## Computed density and mean nearest-neighbour distance for crystals of space group P321

You'll find 9 crystals of space group P321 listed below together with their density and mean nearest-neighbour distance, each calculated with PET-OMat-S using UPET 0.3.1.

| crystal | density (g/cm³) | mean nearest-neighbour distance (Å) |
|---|---|---|
| Al10WMo | 4.9 | 2.757 |
| Fe4Co3Ni3Pd2 | 9.6 | 2.485 |
| SiGeO4 | 2.7 | 1.674 |
| Na2SeO3 | 3.2 | 1.966 |
| Ta5NbCo2S12 | 7.4 | 2.384 |
| Ta3Nb3Co2S12 | 6.5 | 2.389 |
| LiAg2H6 | 4.6 | 1.839 |
| Si3SnC2 | 4.2 | 1.930 |
| LiCu2H6 | 3.6 | 1.719 |

Of all the crystals here, Fe4Co3Ni3Pd2 has the highest density (9.6 g/cm³) and SiGeO4 the lowest (2.7 g/cm³). The table suggests that the mean nearest-neighbour distance tends to be larger in crystals whose density is higher, at least as a rule. Ta5NbCo2S12 goes against this: its density is higher than that of Al10WMo (7.4 g/cm³ against 4.9 g/cm³), yet its mean nearest-neighbour distance is smaller (2.384 Å against 2.757 Å). Averaged over the 3 crystals that contain cobalt, the density is 7.8 g/cm³. For the others it is 3.9 g/cm³.